The table below lists the Young's modulus and elastic constant C44 of 19 crystals that contain zirconium, as calculated with MACE-MPA-0 in MACE 0.3.16.

```
crystal	structure	Young's modulus (GPa)	C44 (GPa)
Zr3Hf2C5	R-3m	468.91	195
ZrTi4N5	R-3m	375.30	172
Zr5C2N3	I4/mmm	404.96	146
ZrTi3VN5	I4mm	328.58	102
Zr2InSi	P6_3/mmc	111.53	79
Ba4Zr3SnO12	P4/mmm	210.55	77
BaZrO3	cubic perovskite	215.46	76
Zr2W3N5	R-3m	140.24	75
ZrAlNi2	P6_3/mmc	182.22	65
ZrTaSiN	R3m	112.27	63
Zr2Co3Os	R-3m	164.46	63
Zr3N	R-3c	146.68	60
ZrTa2SiC2	P-3m1	203.86	60
ZrNbN2	P4/mmm	256.01	58
Zr4ZnPbC2	P-6m2	145.94	50
Zr3N4	I-43d	28.36	27
Zr7Co6	R-3m	111.24	23
SrZrAg2Sn2	R3m	59.68	21
ZrWS4	I-4	10.83	3
```

In general, a higher elastic constant C44 goes together with a higher Young's modulus in this set, although the relation is not strict. Zr2InSi and ZrNbN2 illustrate that the relation is not strict: Zr2InSi has the higher elastic constant C44 of the two (79 GPa against 58 GPa), yet the lower Young's modulus (111.53 GPa against 256.01 GPa). At the upper end of the Young's modulus values stands Zr3Hf2C5, with 468.91 GPa. At the lower end stands ZrWS4, with 10.83 GPa. For the subset of 4 crystals that contain carbon, the average Young's modulus amounts to 305.92 GPa, whereas the other crystals give an average of 163.56 GPa.